The minimum direct gaps given below for 8 crystals that contain selenium come from calculations with HSE06@PBE in GPAW 26.7.0. Before the calculations, the structures were relaxed with a different method, PBEsol. The column of mean atomic masses is derived from the formulas, not from the calculations.

| crystal | structure | minimum direct gap (eV) | mean atomic mass (u) |
|---|---|---|---|
| Se2C | Ima2 | 2.21 | 56.65 |
| AlInSe3 | R3c | 1.16 | 75.74 |
| NaYSe2 | R-3m | 3.81 | 67.46 |
| Sn2SeS3 | Imm2 | 1.35 | 68.76 |
| Cd4HgSe5 | Imm2 | 1.03 | 104.51 |
| MgPbSe2 | P3m1 | 2.14 | 97.36 |
| Cs4SeS4 | P-43m | 2.06 | 82.09 |
| AlPSe4 | I-4 | 2.48 | 62.31 |

- NaYSe2 stands out with the largest minimum direct gap, 3.81 eV, whereas the smallest value, 1.03 eV, is found for Cd4HgSe5.
- The minimum direct gap and the mean atomic mass broadly move in opposite directions: a larger minimum direct gap usually comes with a lower mean atomic mass.
- A counterexample is NaYSe2, whose minimum direct gap (3.81 eV) is larger than that of Se2C (2.21 eV) but whose mean atomic mass (67.46 u) is higher than the value for Se2C (56.65 u).
- MgPbSe2 and AlInSe3 also go against the tendency: MgPbSe2 has the larger minimum direct gap (2.14 eV against 1.16 eV), yet its mean atomic mass is higher than that of AlInSe3 (97.36 u against 75.74 u).